# Volume per atom and longitudinal speed of sound for a set of crystals that contain yttrium

So far, 20 crystals that contain yttrium have been calculated with PET-OMat-S+D3(BJ) in UPET, and their volume per atom and longitudinal speed of sound are listed in the table.

| crystal | structure | volume per atom (Å³) | longitudinal speed of sound (km/s) |
|---|---|---|---|
| LaYSe3 | Pnma | 27.491 | 3.97 |
| CaYScTe2Se2 | P2/m | 28.550 | 4.02 |
| YInN2 | P-4m2 | 16.888 | 5.25 |
| Y3Al3Sb2N8 | Pm | 14.031 | 5.75 |
| YGaN2 | P-4m2 | 14.610 | 5.76 |
| Y2In3N5 | R-3m | 13.365 | 6.21 |
| YScGa2N4 | I-4 | 13.653 | 6.31 |
| Y2InN3 | Immm | 13.884 | 6.54 |
| Y2VAlO7 | Cm | 14.160 | 6.60 |
| YScInN3 | P3m1 | 12.739 | 7.02 |
| YScInN3 | Cmmm | 12.866 | 7.12 |
| YScInN3 | Cmcm | 12.832 | 7.14 |
| Y6ScGaN8 | C2/m | 13.421 | 7.18 |
| Y2Sc3In2N7 | R3m | 12.530 | 7.33 |
| Y2Sc2InN5 | R3m | 12.754 | 7.51 |
| YAl2InN4 | P2/m | 10.812 | 7.81 |
| YSc3InN5 | Cm | 12.167 | 7.87 |
| Y2ScAlN4 | C2/m | 12.098 | 7.98 |
| Y2ScAlN4 | P2/m | 12.117 | 8.02 |
| YSc2N3 | C2/m | 12.277 | 8.69 |

Crystals with a higher longitudinal speed of sound mostly have a smaller volume per atom, though not in every case. The trend does not hold for YSc2N3 and YAl2InN4. Although YSc2N3 has the higher longitudinal speed of sound (8.69 km/s against 7.81 km/s), its volume per atom is larger: 12.277 Å³ against 10.812 Å³.